The table below lists the surface energy, work function and density of states near the Fermi level of 13 films with (100) faces that contain copper, all calculated with r2SCAN in GPAW.

| crystal | crystal structure | film | surface energy (J/m²) | work function (eV) | DOS within 0.2 eV of the Fermi level (states/eV per atom) |
|---|---|---|---|---|---|
| Cu2GeSe3(100) | Imm2 | 7.9 Å | 0.334 | 5.11 | 0.11 |
| YCuAs2(100) | P4/nmm | 7.7 Å | 1.139 | 4.02 | 0.16 |
| LuCoCuP2(100) | I-4m2 | 3.8 Å | 1.184 | 4.53 | 0.29 |
| AlCuAg(100) | I4mm | 7.8 Å | 1.418 | 4.11 | 0.30 |
| Cu3Sn(100) | Pmmn | 8.5 Å | 0.974 | 4.67 | 0.31 |
| Cu5Pt(100) | C2/m | 5.2 Å | 1.736 | 4.49 | 0.40 |
| AlCu3Pt4(100) | I4/mmm | 3.9 Å | 1.933 | 5.19 | 0.42 |
| NiCu6(100) | C2/m | 12.4 Å | 1.741 | 4.64 | 0.42 |
| SrCu2Sb2(100) | P4/nmm | 9.0 Å | 0.653 | 4.08 | 0.42 |
| AlCu3(100) | Pmmn | 4.2 Å | 1.439 | 4.69 | 0.42 |
| NiCu2Ag(100) | I-4m2 | 3.7 Å | 1.477 | 4.57 | 0.59 |
| Cu2Pt(100) | I4/mmm | 5.5 Å | 1.823 | 5.19 | 0.60 |
| Ti2Cu(100) | I4/mmm | 5.8 Å | 2.222 | 3.55 | 1.12 |

The surface energies range from 0.334 J/m² for Cu2GeSe3(100) to 2.222 J/m² for Ti2Cu(100). The surface energies and densities of states near the Fermi level broadly follow each other: where the surface energy is higher, the density of states near the Fermi level is mostly higher too. One departure concerns AlCuAg(100) and SrCu2Sb2(100). The surface energy is 1.418 J/m² for AlCuAg(100) and 0.653 J/m² for SrCu2Sb2(100), while the density of states near the Fermi level is 0.30 states/eV per atom and 0.42 states/eV per atom respectively, so the density of states near the Fermi level of AlCuAg(100) is lower despite the higher surface energy. Another exception concerns AlCu3Pt4(100) and NiCu2Ag(100). Although the surface energy of AlCu3Pt4(100) (1.933 J/m²) is higher than that of NiCu2Ag(100) (1.477 J/m²), the density of states near the Fermi level of AlCu3Pt4(100) (0.42 states/eV per atom) is lower than that of NiCu2Ag(100) (0.59 states/eV per atom).